Crystals of space group Pa-3: lattice parameter a, band gap and density

Using r2SCAN+D3(BJ) in VASP 6.6.1, we calculated the lattice parameter a, band gap and density of 9 crystals of space group Pa-3, and the results are listed below.

| crystal | a (Å) | band gap (eV) | density (g/cm³) |
|---|---|---|---|
| TaS2 | 6.036 | 0.00 | 7.401 |
| HfTe2 | 7.058 | 0.00 | 8.194 |
| NbTe2 | 6.839 | 0.00 | 7.228 |
| AlP | 6.674 | 1.55 | 2.590 |
| LaTe2 | 7.748 | 0.00 | 5.628 |
| AlAs | 6.930 | 0.82 | 4.068 |
| N | 5.406 | 7.74 | 1.178 |
| P | 6.542 | 1.79 | 1.470 |
| AlSb | 7.521 | 0.33 | 4.644 |

On the whole, density and band gap pull in opposite directions here: where the density is higher, the band gap is usually smaller. The series AlP 1.55 eV, AlAs 0.82 eV, AlSb 0.33 eV swaps a single element for the next one down the same group, and the band gap goes down each time.